Table of outward shift of the neighbours, defect formation energy and maximum shift of a host atom for point defects in crystals that contain germanium

In this round I calculated outward shift of the neighbours, defect formation energy and maximum shift of a host atom for 12 point defects in crystals that contain germanium using GPAW 26.7.0 with PBE, and I list the values here.

```
crystal      crystal structure                                                       defect  mean outward shift of neighbours (Å)  defect formation energy (eV)  max. shift of a host atom (Å)
ZrHfGe2S2                 P4mm                           S-on-Ge antisite, cell of 24 atoms                                 0.011                         0.241                            0.0
GeBi2Te2Se2                  –  Bi vacancy (next to 3 Se and 3 Te), sheet, cell of 27 atoms                                −0.001                         1.351                            0.6
Na2Al2SiGe                P4mm                                 Al vacancy, cell of 23 atoms                                −0.027                         1.311                            0.1
Si3Ge2                     R3m           Si-on-Ge antisite (next to 4 Ge), cell of 40 atoms                                −0.039                         0.074                            0.0
SiGe2Sn                  P-4m2                          Si-on-Ge antisite, cell of 32 atoms                                −0.043                         0.115                            0.0
Co3IrSi3Ge                  R3                                 Ir vacancy, cell of 31 atoms                                −0.097                         1.444                            0.2
Si3Ge                     R-3m         Si vacancy (next to 3 Ge and 1 Si), cell of 31 atoms                                −0.111                         2.396                            0.3
SiGe2                     C2/m                  Si vacancy (next to 4 Ge), cell of 23 atoms                                −0.157                         2.111                            0.4
Si11Ge                      C2                   Si vacancy (site 1 of 6), cell of 35 atoms                                −0.204                         3.473                            0.4
Si2Ge                     C2/m                   Si vacancy (site 2 of 4), cell of 35 atoms                                −0.221                         2.536                            0.3
Si2GeSn                     Cm         Ge vacancy (next to 2 Ge and 2 Si), cell of 35 atoms                                −0.354                         2.586                            0.6
SiGe                        Cm                   Si vacancy (site 4 of 5), cell of 29 atoms                                −0.551                         2.693                            2.2
```

Of the crystals in the table, the S-on-Ge antisite in ZrHfGe2S2 has the largest outward shift of the neighbours (0.011 Å) and the Si vacancy in SiGe the smallest outward shift of the neighbours (−0.551 Å). I see a general tendency for a larger outward shift of the neighbours to go with a lower defect formation energy. The trend does not hold for the Bi vacancy in GeBi2Te2Se2 and the Si-on-Ge antisite in SiGe2Sn. Although the outward shift of the neighbours of the Bi vacancy in GeBi2Te2Se2 is larger (−0.001 Å compared with −0.043 Å), its defect formation energy of 1.351 eV is higher than the 0.115 eV of the Si-on-Ge antisite in SiGe2Sn.

The defects are neutral, and their energies are for atoms exchanged with the pure elements.